For 12 crystals of space group R3m that contain carbon I computed the lattice parameter a, Fermi velocity and density with PBEsol in Quantum ESPRESSO, and the results are collected in the table below. The mean atomic mass is included for reference and follows from the formula, not from any calculation.

```
crystal,a (Å),mean Fermi velocity (×10⁵ m/s),mean atomic mass (u),density (g/cm³)
ZrTaCN,3.18,7.7,74.5,10.837
ZrNbCN,3.18,6.8,52.5,7.614
TaWCN,3.12,6.7,97.7,15.243
ZnSnTeC,3.77,5.1,80.9,6.276
Nb2AlC,3.08,4.9,56.2,6.513
TaVCN,3.03,4.7,64.5,10.922
TiNbGeC,3.08,4.3,56.4,6.839
TiNbSiC,3.05,4.2,45.2,5.647
TiWSiC,3.03,3.9,68.0,8.824
TiNbC,3.09,3.3,50.9,6.348
MoSiC2,3.09,3.1,37.0,5.365
TiCrSiC,2.92,2.4,35.0,5.019
```

Looking at the Fermi velocity, the extremes are ZrTaCN at 7.7 ×10⁵ m/s and TiCrSiC at 2.4 ×10⁵ m/s. As a rough rule in this table, the Fermi velocity is higher for crystals whose mean atomic mass is higher, although not every pair follows it. The trend breaks for TiWSiC relative to ZrNbCN, where a higher mean atomic mass (68.0 u rather than 52.5 u) comes with a Fermi velocity that is lower, namely 3.9 ×10⁵ m/s rather than 6.8 ×10⁵ m/s. Averaged over the 4 entries that contain nitrogen, the Fermi velocity is 6.5 ×10⁵ m/s, while the remaining crystals average 3.9 ×10⁵ m/s.